**Minimum optical phonon frequency and elastic constant C44 of crystals that contain boron**

Below are minimum optical phonon frequency and elastic constant C44 of 12 crystals that contain boron. All values were calculated with MACE-MPA-0 in MACE.

```
crystal    structure  min. optical phonon at Γ (cm⁻¹)  C44 (GPa)
GaCuBSe4         I-4                            76.28      26.35
TaNbB2          R-3m                           163.04     241.57
Sc3BBi         Pm-3m                            91.28      48.34
HgPb2B2O6       R-3m                           −76.23       6.17
GaBP2           P3m1                           120.66      45.62
MgB2          P6/mmm                           327.75      69.98
AgPbBO4          I-4                            54.48      16.85
HfB2          P6/mmm                           363.65     267.84
TiHgB2O6         R-3                            92.66      10.19
InBAsN          P3m1                            78.04      16.28
GaBO3           R-3c                           199.15      73.67
AlAg2BS4         I-4                            42.93      24.81
```

The highest minimum optical phonon frequency belongs to HfB2 (363.65 cm⁻¹), the lowest minimum optical phonon frequency to HgPb2B2O6 (−76.23 cm⁻¹). A higher minimum optical phonon frequency generally goes with a higher elastic constant C44 here, though not in every case. One exception: the minimum optical phonon frequency of TiHgB2O6 is higher than that of GaCuBSe4, 92.66 cm⁻¹ against 76.28 cm⁻¹, yet its elastic constant C44, 10.19 GPa, is lower than 26.35 GPa. MgB2 and TaNbB2 give another counterexample. The minimum optical phonon frequency of MgB2, 327.75 cm⁻¹, is higher than the 163.04 cm⁻¹ of TaNbB2, while the elastic constant C44 of MgB2, 69.98 GPa, is lower than the 241.57 GPa of TaNbB2.

Where the table lists a negative frequency, the mode is imaginary, and the structure is not stable in this form. Calculations like these say nothing on whether all the crystals can be made. Some of them exist only on paper.